## Table of band gaps for crystals of space group R-3c

Calculations with mBJ, performed in VASP 6.6.1, provide the band gaps of 9 crystals of space group R-3c, which are shown in the table. The atomic positions and cell shapes were optimized in advance with another method, r2SCAN. The mean atomic mass needs no calculation, since it is determined by the formula of each crystal.

| crystal | band gap (eV) | mean atomic mass (u) |
|---|---|---|
| Al2O3 | 7.99 | 20 |
| GaBO3 | 6.35 | 26 |
| Y2O3 | 6.13 | 45 |
| NaNO3 | 5.28 | 17 |
| YScO3 | 5.19 | 36 |
| InBO3 | 4.94 | 35 |
| NaTaO3 | 4.15 | 50 |
| TlBO3 | 2.12 | 53 |
| NbCuO3 | 0.15 | 41 |

As a rule, though not without exceptions, the crystals whose band gap is larger are those whose mean atomic mass is lower. The comparison of Y2O3 with InBO3 runs against this pattern. Although Y2O3 has a larger band gap (6.13 eV versus 4.94 eV), its mean atomic mass of 45 u is higher than that of InBO3 (35 u). Although NaNO3 and YScO3 are almost equal in band gap, at 5.28 eV and 5.19 eV, their mean atomic mass differs markedly: 17 u against 36 u. Of all the entries, NbCuO3 shows the smallest band gap and Al2O3 the largest, with values of 0.15 eV and 7.99 eV respectively. The series GaBO3 6.35 eV, InBO3 4.94 eV, TlBO3 2.12 eV differs only in one element, taken from successive rows of the same group, and its band gap decreases throughout.